Listed below are the volume per atom, elastic constant C11, electronic permittivity and isotopically pure lattice thermal conductivity at 300 K of 10 crystals of three elements. All values were calculated with PBEsol in VASP.

| crystal | structure | volume per atom (Å³) | C11 (GPa) | electronic relative permittivity | lattice thermal conductivity at 300 K, single isotopes (W/(m K)) |
|---|---|---|---|---|---|
| ScAl2N3 | I-4m2 | 11.7 | 329.66 | 5.6 | 90.54 |
| MgZnO2 | P-6m2 | 11.2 | 196.02 | 3.9 | 29.38 |
| HfPtSi | half-Heusler | 18.3 | 248.41 | 15.3 | 28.25 |
| TiPtGe | half-Heusler | 17.3 | 223.76 | 19.1 | 28.23 |
| Li2GeN2 | I4/mmm | 14.3 | 63.74 | 4.3 | 10.28 |
| Rb2PdC2 | P-3m1 | 25.8 | 36.14 | 5.4 | 6.38 |
| Sr6GeO8 | Fm-3m | 16.6 | 184.43 | 3.7 | 4.16 |
| GaAsS4 | I-4 | 23.2 | 37.14 | 6.4 | 3.18 |
| CaCO3 | R-3c | 12.2 | 156.76 | 2.8 | 3.03 |
| AlPSe4 | I-4 | 25.4 | 38.46 | 7.3 | 2.08 |

A higher elastic constant C11 mostly goes with a higher isotopically pure lattice thermal conductivity at 300 K. CaCO3 runs against this tendency: its elastic constant C11 is higher than that of Rb2PdC2 (156.76 GPa vs. 36.14 GPa), but its isotopically pure lattice thermal conductivity at 300 K is lower (3.03 W/(m K) vs. 6.38 W/(m K)).

Sr6GeO8 is a further exception: its elastic constant C11 is higher than that of Li2GeN2 (184.43 GPa vs. 63.74 GPa), yet its isotopically pure lattice thermal conductivity at 300 K is lower than that of Li2GeN2 (4.16 W/(m K) vs. 10.28 W/(m K)). The isotopically pure lattice thermal conductivity at 300 K is highest for ScAl2N3 (90.54 W/(m K)) and lowest for AlPSe4 (2.08 W/(m K)).